Ionisation energy and band gap across films that contain oxygen

For 11 films that contain oxygen, the ionisation energy and band gap were calculated with HSE06@PBE. The calculations were run in GPAW 26.7.0, and the results are collected in the table below. The crystal structures had been relaxed with PBE before these calculations.

| crystal | crystal structure | film | ionisation energy (eV) | band gap (eV) |
|---|---|---|---|---|
| SiO2(100) | P4_32_12 | 7.6 Å | 9.4 | 7.4 |
| SiGeO4(010) | Cc | 4.4 Å | 9.7 | 6.1 |
| ZrO2(100) | Pca2_1 | 5.3 Å | 8.5 | 5.6 |
| MgO(110) | zinc blende | 8.2 Å | 6.8 | 4.3 |
| LaYO3(11-20) | P3m1 | 7.6 Å | 5.4 | 4.3 |
| CaO(001) | rock salt | 4.8 Å | 5.2 | 4.0 |
| Mg3ZnO4(100) | I4/mmm | 4.3 Å | 6.3 | 3.9 |
| Ba2SnO4(001) | I4/mmm | 13.4 Å | 4.9 | 3.7 |
| SnO2(0001) | P3_121 | 12.8 Å | 8.8 | 3.0 |
| BaO(110) | rock salt | 6.0 Å | 3.7 | 2.2 |
| MgCdO2(110) | P4/mmm | 11.5 Å | 5.4 | 1.7 |

The ionisation energy ranges from 3.7 eV for BaO(110) to 9.7 eV for SiGeO4(010). The band gap and the ionisation energy tend to increase together. The tendency does not hold for LaYO3(11-20) and SnO2(0001). Of the two, LaYO3(11-20) has the larger band gap, at 4.3 eV compared with 3.0 eV. Its ionisation energy, however, is lower: 5.4 eV compared with 8.8 eV.